Volume per atom, net spin moment per atom, minimum optical phonon frequency and maximum zone-centre phonon frequency without LO shift in crystals that contain gold, computed values

We ran r2SCAN calculations in VASP 6.6.1 for 7 crystals that contain gold. The table shows the resulting volume per atom, net spin moment per atom, minimum optical phonon frequency and maximum zone-centre phonon frequency without LO shift.

```
crystal                volume per atom (Å³)  net moment per atom (μB)  min. optical phonon at Γ (cm⁻¹)  max. phonon at Γ, no LO shift (cm⁻¹)
CrAuO2 (R-3m)                         12.06                      0.75                              115                                652.48
FeAu3 (Cu3Au type)                    16.59                      0.80                               68                                158.36
MnAu2 (I4/mmm)                        16.76                      1.40                              101                                177.06
TiAu2 (I4/mmm)                        16.90                      0.18                              116                                222.22
MnAuSi (half-Heusler)                 17.89                      1.36                              198                                224.91
MnAuSn (half-Heusler)                 21.27                      1.40                              146                                156.78
MnAuSb (half-Heusler)                 22.08                      1.62                              122                                136.07
```

The net spin moment per atom is largest for MnAuSb (1.62 μB) and smallest for TiAu2 (0.18 μB). Compare the maximum zone-centre phonon frequency without LO shift and net spin moment per atom columns. Mostly, where the maximum zone-centre phonon frequency without LO shift is higher, the net spin moment per atom is smaller.

Not all crystals follow it. CrAuO2 has a higher maximum zone-centre phonon frequency without LO shift than TiAu2, 652.48 cm⁻¹ versus 222.22 cm⁻¹. Its net spin moment per atom, however, is larger: 0.75 μB versus 0.18 μB. The maximum zone-centre phonon frequency without LO shift of TiAu2 is 222.22 cm⁻¹. That of MnAuSi is 224.91 cm⁻¹, almost the same. Still, their net spin moment per atom values differ clearly: 0.18 μB and 1.36 μB. The mean net spin moment per atom is 1.45 μB for the 4 crystals that contain manganese. It is 0.58 μB for the remaining crystals.